### Summary: densities of states near the Fermi level of crystals that contain cadmium

For 15 crystals that contain cadmium I computed the densities of states near the Fermi level with PBE in VASP. The table gives the results. Before these calculations, the structures were relaxed with PBEsol. The mean atomic mass is taken from the formula and is not an output of the calculations.

```
crystal    structure  DOS within 0.2 eV of the Fermi level (states/eV per atom)  mean atomic mass (u)
Cd3Bi2         Pn-3m                                                      0.392                 151.0
LaCdCuAu       F-43m                                                      0.883                 128.0
ZnCd3Te4        Cmmm                                                      0.276                 114.1
CdAg5Sn2        Pmm2                                                      0.247                 111.1
Cd6BiAs3        R-3m                                                      0.394                 110.8
CdPd5Se       P4/mmm                                                      0.280                 103.4
CdNiSn2        P-3m1                                                      0.404                 102.1
CaLaCd2      Heusler                                                      0.714                 101.0
CdRuAs2          R3m                                                      0.834                  90.8
CdCuSe2          R3m                                                      0.560                  83.5
Ba2CdOsC6      Fm-3m                                                      0.594                  64.9
LiCdCu2     P6_3/mmc                                                      0.304                  61.6
Cd3BN3        P4/mmm                                                      0.081                  55.7
Ba2CdNiC6      Fm-3m                                                      1.180                  51.8
CdPbH3F3        Pmmm                                                      0.175                  47.5
```

I find no clear link between the density of states near the Fermi level and the mean atomic mass in this set. At the top of the range in density of states near the Fermi level is Ba2CdNiC6 with 1.180 states/eV per atom, at the bottom Cd3BN3 with 0.081 states/eV per atom.